Band gap, effective hole mass and effective electron mass of crystals of space group Amm2

The band gap, effective hole mass and effective electron mass below are computed values. We got them with LDA in SIESTA, for 6 crystals of space group Amm2. One thing to know: the crystal structures came from an earlier relaxation with PBE. The mean atomic mass isn't a calculated result. It follows straight from the formula.

```
crystal,band gap (eV),hole mass (mₑ),mean atomic mass (u),electron mass (mₑ)
KScTi2O6,2.4,1.7,27.6,5.4
LiYZr2O6,3.3,1.7,37.4,0.5
ZrTiPb2O6,2.2,0.6,64.9,0.3
KSn2BiO6,0.6,1.6,58.1,0.3
Sc2Al2GaInN6,0.7,0.6,34.4,0.3
KScSn2O6,0.6,1.6,41.7,0.2
```

The effective electron mass runs from 0.2 mₑ for KScSn2O6 up to 5.4 mₑ for KScTi2O6. Put the band gap next to the effective electron mass. Mostly, when one goes up, so does the other. But look at LiYZr2O6 and KScTi2O6. LiYZr2O6 has the larger band gap, 3.3 eV against 2.4 eV. Yet its effective electron mass is smaller: 0.5 mₑ against 5.4 mₑ.